## A table of volume per atom and density for crystals that contain ruthenium

Using PBE in VASP, we calculated the volume per atom and density of 12 crystals that contain ruthenium, and the results are listed below. Mean atomic mass needs no calculation of the crystal. It is fixed by the formula.

| crystal | structure | mean atomic mass (u) | volume per atom (Å³) | density (g/cm³) |
|---|---|---|---|---|
| Ir3RuB2 | P6/mmm | 117 | 12.8 | 15.18 |
| Ta2Ru | cubic Laves | 154 | 17.6 | 14.54 |
| Pd2Ru | cubic Laves | 105 | 15.5 | 11.20 |
| InRu3 | Pm-3n | 105 | 15.7 | 11.08 |
| AlRu5 | P-62m | 89 | 13.9 | 10.63 |
| LuRu3B2 | P6/mmm | 83 | 13.1 | 10.59 |
| Ru3P | P6_3/mmc | 84 | 13.4 | 10.36 |
| ZrRuN2 | P4/mmm | 55 | 10.5 | 8.68 |
| Al3Co2Ru | P4/mmm | 50 | 12.3 | 6.74 |
| CrRuB2N | P4/mmm | 38 | 10.8 | 5.79 |
| Cs2Ru | P6/mmm | 122 | 36.9 | 5.50 |
| InRuS3 | R3m | 62 | 20.5 | 5.05 |

There is a general tendency for the volume per atom to be larger in crystals whose mean atomic mass is higher. Counterexample: Ir3RuB2, mean atomic mass 117 u, volume per atom 12.8 Å³, against InRuS3, mean atomic mass 62 u, volume per atom 20.5 Å³. The mean atomic mass is higher for Ir3RuB2, the volume per atom smaller. Of all entries, Cs2Ru has the largest volume per atom at 36.9 Å³, and ZrRuN2 has the smallest volume per atom at 10.5 Å³.